Surface energy and work function of films with (001) faces that contain selenium

The table lists 16 films with (001) faces that contain selenium with their surface energy and work function. Every value comes from my PBEsol calculations in Quantum ESPRESSO.

```
crystal         crystal structure    film  surface energy (J/m²)  work function (eV)
CsSeO4(001)              I4_1/amd  10.9 Å                    0.1                 7.5
Ni3Se4(001)                  C2/m  10.5 Å                    1.0                 5.2
PdSeS(001)                 P2_1/c  11.1 Å                    0.7                 5.1
CuSe2(001)                   Pa-3  12.1 Å                    0.3                 5.0
Co2GeSeS2(001)               P2_1   5.5 Å                    0.9                 4.9
PdSe2(001)                   Pa-3  12.4 Å                    0.3                 4.9
Pd4Se(001)                P-42_1c  11.3 Å                    1.4                 4.8
MnSe2(001)                   Pa-3  11.6 Å                    0.7                 4.8
PdSbSe(001)                 P2_13   9.5 Å                    0.6                 4.7
NaNiSe2(001)                 C2/c   7.3 Å                    0.5                 4.7
Ta4GaSe8(001)               F-43m   5.2 Å                    0.5                 4.7
OsSbSe(001)                P2_1/c   8.9 Å                    1.3                 4.7
Pb3Se2S(001)                 Immm   6.4 Å                    0.6                 4.5
Pb3SeS2(001)                 Immm   6.3 Å                    0.7                 4.3
ScSe(001)               rock salt  10.8 Å                    0.4                 3.3
YSe(001)                rock salt  17.1 Å                    0.5                 2.7
```

As far as I can tell, knowing the surface energy of a crystal in this set tells you little about its work function.